We calculate the transverse speed of sound, longitudinal speed of sound and volume per atom of 12 crystals that contain cobalt with MACE-MPA-0, running MACE, and collect the results in this table. The calculations do not produce the mean atomic mass. We compute it from the formula.

```json
[
  {"crystal": "Al3CoRh (P3m1)", "transverse speed of sound (km/s)": 3.62, "longitudinal speed of sound (km/s)": 6.6, "volume per atom (Å³)": 14.717, "mean atomic mass (u)": 48.56},
  {"crystal": "CoNiPt2Si4 (Pm)", "transverse speed of sound (km/s)": 2.89, "longitudinal speed of sound (km/s)": 5.4, "volume per atom (Å³)": 13.553, "mean atomic mass (u)": 77.52},
  {"crystal": "CoRh (NiAs type)", "transverse speed of sound (km/s)": 3.32, "longitudinal speed of sound (km/s)": 6.0, "volume per atom (Å³)": 12.943, "mean atomic mass (u)": 80.92},
  {"crystal": "Co5Si3Ge2 (P2/m)", "transverse speed of sound (km/s)": 2.31, "longitudinal speed of sound (km/s)": 5.7, "volume per atom (Å³)": 11.088, "mean atomic mass (u)": 52.42},
  {"crystal": "Cd2Co3Ni3C2 (P4mm)", "transverse speed of sound (km/s)": 2.80, "longitudinal speed of sound (km/s)": 5.5, "volume per atom (Å³)": 11.380, "mean atomic mass (u)": 60.17},
  {"crystal": "ZnCoTe2 (P3m1)", "transverse speed of sound (km/s)": 1.57, "longitudinal speed of sound (km/s)": 3.2, "volume per atom (Å³)": 26.751, "mean atomic mass (u)": 94.88},
  {"crystal": "AlCo2Cu (P-6m2)", "transverse speed of sound (km/s)": 2.94, "longitudinal speed of sound (km/s)": 5.6, "volume per atom (Å³)": 11.739, "mean atomic mass (u)": 52.10},
  {"crystal": "MnCo2Sb (Heusler)", "transverse speed of sound (km/s)": 2.48, "longitudinal speed of sound (km/s)": 5.1, "volume per atom (Å³)": 13.456, "mean atomic mass (u)": 73.64},
  {"crystal": "Co2Ni2Si3Ge (Pm)", "transverse speed of sound (km/s)": 3.49, "longitudinal speed of sound (km/s)": 6.5, "volume per atom (Å³)": 12.229, "mean atomic mass (u)": 49.02},
  {"crystal": "Zr3CoPd2Ge3 (Amm2)", "transverse speed of sound (km/s)": 2.96, "longitudinal speed of sound (km/s)": 5.4, "volume per atom (Å³)": 16.745, "mean atomic mass (u)": 84.81},
  {"crystal": "FeCo3Ni3Pt (P-4m2)", "transverse speed of sound (km/s)": 3.07, "longitudinal speed of sound (km/s)": 5.6, "volume per atom (Å³)": 11.748, "mean atomic mass (u)": 75.48},
  {"crystal": "InCoNi2Sb (P3m1)", "transverse speed of sound (km/s)": 2.43, "longitudinal speed of sound (km/s)": 4.6, "volume per atom (Å³)": 15.725, "mean atomic mass (u)": 82.58}
]
```

In most cases, a crystal whose longitudinal speed of sound is higher also has a higher transverse speed of sound. Co5Si3Ge2 and Zr3CoPd2Ge3 run against this tendency: Co5Si3Ge2 has the higher longitudinal speed of sound (5.7 km/s against 5.4 km/s), yet its transverse speed of sound is lower (2.31 km/s against 2.96 km/s). At 3.62 km/s, the transverse speed of sound of Al3CoRh is the highest in the table. ZnCoTe2 sits at the other end with 1.57 km/s.